This table gives calculated lattice parameter a, Debye temperature, elastic constant C12 and formation energy for 10 crystals of space group P3m1 that contain nitrogen. The method is r2SCAN, and the program is VASP 6.6.1.

```
crystal    a (Å)  elastic Debye temperature (K)  C12 (GPa)  formation energy (eV/atom)
AlIn3As3N   4.04                            280      52.21                       -0.22
Ga3P2N      3.65                            458      67.57                       -0.33
InBSbN      3.62                            362      67.83                        0.07
YGaN2       3.54                            382      87.28                       -1.03
GaIn2N3     3.42                            430     102.72                       -0.23
GaInN2      3.37                            468     110.03                       -0.32
InAlN2      3.31                            549     111.48                       -0.78
AlSiCN      3.09                           1054     119.59                       -0.99
ScAlGaN3    3.03                            826     135.19                       -1.24
B2PN        2.89                           1255     102.08                       -0.32
```

The highest Debye temperature belongs to B2PN (1255 K), the lowest Debye temperature to AlIn3As3N (280 K). In general, the lattice parameter a is smaller where the Debye temperature is higher, though not in every case. Compare Ga3P2N with YGaN2: a higher Debye temperature for Ga3P2N (458 K against 382 K) comes with a larger lattice parameter a (3.65 Å against 3.54 Å).